Calculations with r2SCAN in VASP give the minimum direct gap and volume per atom shown here. The set holds 11 crystals that contain germanium. The mean atomic mass is not a calculated result. It follows from the formula.

```
crystal,structure,mean atomic mass (u),minimum direct gap (eV),volume per atom (Å³)
Mg3Si2Ge2SnN8,P1,32,2.25,11.844
AgGeBO4,I-4,36,2.62,11.969
Hf3Si6Ge3N16,P1,41,3.45,12.282
SiGe4SnN8,Pm,39,2.38,12.718
SrGaGeH,P3m1,58,0.93,19.216
Ge3P4,P-43m,49,0.46,20.343
SiGe,Pmna,50,0.79,21.359
Si4Ge5Sn,I-4m2,59,0.44,22.722
Na2GeS3,Cmc2_1,36,3.05,24.820
Tl2CdGeTe4,I-42m,138,0.76,32.921
GeTe,P6_3/mmc,100,0.28,33.432
```

In most cases, the minimum direct gap is smaller when the mean atomic mass is higher. This is a tendency, not a law. Not every crystal fits. Hf3Si6Ge3N16 has a higher mean atomic mass than Mg3Si2Ge2SnN8 (41 u against 32 u), but a larger minimum direct gap (3.45 eV against 2.25 eV). Look also at SrGaGeH and Ge3P4. With 58 u, SrGaGeH has the higher mean atomic mass of the two, while Ge3P4 has 49 u. In minimum direct gap, though, SrGaGeH comes out larger, with 0.93 eV against 0.46 eV for Ge3P4.